## Calculated formation energy, shear modulus and volume per atom of crystals of space group Cm that contain sulfur

Here the formation energy, shear modulus and volume per atom of 13 crystals of space group Cm that contain sulfur are shown. Each value was calculated in UPET, with PET-MAD-S 1.6+D3(BJ) as the method.

```
crystal        formation energy (eV/atom)  shear modulus (GPa)  volume per atom (Å³)
Si2SeS3                           -0.7438                  7.1                25.529
BiSb3Te3S3                        -0.2155                  9.6                29.093
Bi3SbTe3Se2S                      -0.2973                 12.7                30.929
Sb4TeSe3S2                        -0.2725                 13.6                27.209
Ge2Sn2Se7S                        -0.2955                 17.8                24.108
AlGa2Tl3Se3S3                     -0.5087                 17.9                25.708
Sb4Te4SeS                         -0.1776                 18.8                30.177
Bi4TeSe3S2                        -0.4549                 21.1                28.618
TiPt2Se4S2                        -0.7477                 22.2                20.826
TiPtSe2S2                         -0.9092                 23.8                20.376
W2MoSeS5                          -0.9736                 39.1                18.278
BeCu2SiSeS3                       -0.7016                 41.2                16.973
Li6La2SeC2S                       -0.7763                 46.9                14.924
```

In general, the volume per atom tends to be larger where the formation energy is higher. This is a tendency, not a strict rule. An exception to this tendency is formed by BiSb3Te3S3 and Bi3SbTe3Se2S. The formation energy of BiSb3Te3S3 is higher (-0.2155 eV/atom against -0.2973 eV/atom), yet its volume per atom (29.093 Å³) is smaller than that of Bi3SbTe3Se2S (30.929 Å³). The formation energy of Bi3SbTe3Se2S (-0.2973 eV/atom) is close to that of Ge2Sn2Se7S (-0.2955 eV/atom). Their volume per atom, however, differs clearly, with 30.929 Å³ for Bi3SbTe3Se2S against 24.108 Å³ for Ge2Sn2Se7S. The lowest formation energy in this set, -0.9736 eV/atom, belongs to W2MoSeS5, and the highest formation energy, -0.1776 eV/atom, belongs to Sb4Te4SeS.